Calculated band gap and volume per atom for crystals of space group P3m1

We calculated band gap and volume per atom for 8 crystals of space group P3m1. The runs used PBE+D3(BJ) in the unnamed plane-wave code. Results are in the table. Unlike the other columns, mean atomic mass is not a calculated value. It is set by the formula.

```json
[
  {"crystal": "NbRe3Se2S6", "mean atomic mass (u)": 83.5, "band gap (eV)": 0.0, "volume per atom (Å³)": 17.78},
  {"crystal": "AuBSe2", "mean atomic mass (u)": 91.4, "band gap (eV)": 0.0, "volume per atom (Å³)": 19.02},
  {"crystal": "TiPt3Se7S", "mean atomic mass (u)": 101.5, "band gap (eV)": 0.0, "volume per atom (Å³)": 20.13},
  {"crystal": "TaNbSe2S2", "mean atomic mass (u)": 82.7, "band gap (eV)": 0.0, "volume per atom (Å³)": 20.15},
  {"crystal": "ScInCS", "mean atomic mass (u)": 51.0, "band gap (eV)": 1.0, "volume per atom (Å³)": 20.45},
  {"crystal": "TiSn3Se4S4", "mean atomic mass (u)": 70.7, "band gap (eV)": 0.3, "volume per atom (Å³)": 23.03},
  {"crystal": "Sn3SeS5", "mean atomic mass (u)": 66.2, "band gap (eV)": 0.8, "volume per atom (Å³)": 23.05},
  {"crystal": "Ga3InTeS3", "mean atomic mass (u)": 68.5, "band gap (eV)": 0.2, "volume per atom (Å³)": 24.89}
]
```

Sorting by band gap roughly reverses the order by mean atomic mass. A larger band gap mostly means a lower mean atomic mass. TiSn3Se4S4 and Ga3InTeS3 go against this. TiSn3Se4S4 has the larger band gap (0.3 eV against 0.2 eV), yet its mean atomic mass is higher: 70.7 u against 68.5 u.